### Computed maximum gap near the Fermi level and change in volume per atom of selected point defects in crystals that contain strontium

The 14 point defects in crystals that contain strontium in the following table were each treated with PBEsol in the unnamed plane-wave code, and the table shows the calculated maximum gap near the Fermi level and change in volume per atom.

```json
[
  {"crystal": "SrHfO3", "crystal structure": "Pnma", "defect": "25% Ta", "max. gap near the Fermi level (eV)": 3.4, "change in volume (%)": -1.1},
  {"crystal": "SrCaZn4P4", "crystal structure": "C2/m", "defect": "Al-doped, cell of 30 atoms", "max. gap near the Fermi level (eV)": 0.6, "change in volume (%)": 0.4},
  {"crystal": "SrCuSeF", "crystal structure": "P4/nmm", "defect": "12.5% Na", "max. gap near the Fermi level (eV)": 1.3, "change in volume (%)": 0.0},
  {"crystal": "SrTiO3", "crystal structure": "I4/mcm", "defect": "Mo-doped, cell of 40 atoms", "max. gap near the Fermi level (eV)": 1.6, "change in volume (%)": -1.3},
  {"crystal": "Sr2NbAlO6", "crystal structure": "Fm-3m", "defect": "Cl-doped, cell of 40 atoms", "max. gap near the Fermi level (eV)": 2.9, "change in volume (%)": 3.5},
  {"crystal": "Sr2SnO4", "crystal structure": "Cmce", "defect": "Pb-doped, cell of 28 atoms", "max. gap near the Fermi level (eV)": 2.4, "change in volume (%)": 2.1},
  {"crystal": "SrEuMg4Sb4", "crystal structure": "P2/m", "defect": "25% Ge", "max. gap near the Fermi level (eV)": 0.2, "change in volume (%)": -4.2},
  {"crystal": "BaSrTi2O6", "crystal structure": "R3m", "defect": "Bi-doped, cell of 40 atoms", "max. gap near the Fermi level (eV)": 0.8, "change in volume (%)": 4.8},
  {"crystal": "SrAl4O7", "crystal structure": "C2/c", "defect": "S-doped, cell of 24 atoms", "max. gap near the Fermi level (eV)": 3.6, "change in volume (%)": 3.6},
  {"crystal": "Sr4Te3S", "crystal structure": "Pm-3m", "defect": "K-doped, cell of 32 atoms", "max. gap near the Fermi level (eV)": 1.8, "change in volume (%)": 0.3},
  {"crystal": "Sr3GeO5", "crystal structure": "P-43m", "defect": "Al-doped, cell of 36 atoms", "max. gap near the Fermi level (eV)": 2.8, "change in volume (%)": -0.8},
  {"crystal": "SrTe", "crystal structure": "rock salt", "defect": "Zn-doped, cell of 32 atoms", "max. gap near the Fermi level (eV)": 1.5, "change in volume (%)": -0.2},
  {"crystal": "SrZrO3", "crystal structure": "Pnma", "defect": "P-doped, cell of 40 atoms", "max. gap near the Fermi level (eV)": 1.7, "change in volume (%)": 3.2},
  {"crystal": "SrYCuSe3", "crystal structure": "Cmcm", "defect": "16.7% Pd", "max. gap near the Fermi level (eV)": 0.9, "change in volume (%)": 0.1}
]
```

For this set of crystals, the maximum gap near the Fermi level neither rises nor falls consistently with the change in volume per atom. Of the crystals in the table, Bi-doped BaSrTi2O6 has the largest change in volume per atom (4.8 %) and SrEuMg4Sb4 with 25% Ge the smallest change in volume per atom (−4.2 %).